### Crystals that contain tantalum, calculated Poisson's ratio, transverse speed of sound and formation energy

For 14 crystals that contain tantalum, the Poisson's ratio, transverse speed of sound and formation energy were computed at the PBE level in VASP 6.6.1 and are listed here.

| crystal | structure | Poisson's ratio | transverse speed of sound (km/s) | formation energy (eV/atom) |
|---|---|---|---|---|
| TaNi2Si | P4mm | 0.406 | 1.9 | -0.31 |
| Sc2TaNbN4O2 | Amm2 | 0.387 | 2.8 | -1.87 |
| Ta2Ag | CdI2 type | 0.373 | 1.8 | 0.39 |
| TiTaGe2 | Amm2 | 0.368 | 2.1 | -0.29 |
| TaNb2AlW4 | P4/mmm | 0.351 | 2.3 | 0.05 |
| LaTaGe2O8 | I-4m2 | 0.331 | 3.2 | -2.26 |
| TaPbAsO6 | P312 | 0.316 | 2.4 | -1.87 |
| YTaSi2O8 | I-4m2 | 0.295 | 4.1 | -2.96 |
| Ta3C2 | R3m | 0.286 | 3.0 | -0.56 |
| Rb2TaNbO6 | Fm-3m | 0.224 | 4.2 | -2.51 |
| Ta2VB6 | R-3m | 0.215 | 4.6 | -0.67 |
| HfTaNb2C4 | Cmmm | 0.215 | 4.4 | -0.74 |
| TaNb3N4 | Pmm2 | 0.202 | 4.9 | -1.13 |
| Ti2TaB6 | R-3m | 0.153 | 5.9 | -0.96 |

Of the crystals in the table, Ti2TaB6 had the highest transverse speed of sound (5.9 km/s) and Ta2Ag the lowest transverse speed of sound (1.8 km/s). The transverse speed of sound and the Poisson's ratio mostly moved in opposite directions: where the transverse speed of sound was higher, the Poisson's ratio was usually lower. The trend did not hold for Sc2TaNbN4O2 and TiTaGe2: Sc2TaNbN4O2 had the higher transverse speed of sound (2.8 km/s, against 2.1 km/s for TiTaGe2), but its Poisson's ratio, 0.387, was higher than that of TiTaGe2, 0.368.